The table lists the band gaps of 11 crystals that contain magnesium, calculated with WC in FLEUR MaX-R8.1. Relaxation of the structures was done earlier with r2SCAN, not with the method used here. The mean atomic mass is not a calculated result but follows from the formula.

| crystal | structure | band gap (eV) | mean atomic mass (u) |
|---|---|---|---|
| KMgF3 | cubic perovskite | 7.269 | 24.1 |
| MgHfZnSnO6 | R3 | 3.114 | 48.3 |
| MgGeO3 | Cmcm | 2.896 | 29.0 |
| MgO | CsCl type | 2.688 | 20.2 |
| Mg2SeS | R-3m | 1.975 | 39.9 |
| MgTe | NiAs type | 0.875 | 76.0 |
| Mg2TeSe | R-3m | 0.510 | 63.8 |
| MgMn6Ge3Sn3 | P-6m2 | 0.000 | 71.4 |
| CaMg2Pb | P4/mmm | 0.000 | 74.0 |
| Mg2Sn | antifluorite | 0.000 | 55.8 |
| MgHg3O4 | P-4m2 | 0.000 | 86.3 |

Crystals with a higher mean atomic mass mostly have a smaller band gap. Compare MgTe and Mg2Sn: the mean atomic mass of MgTe is higher (76.0 u against 55.8 u), but its band gap is larger (0.875 eV against 0.000 eV).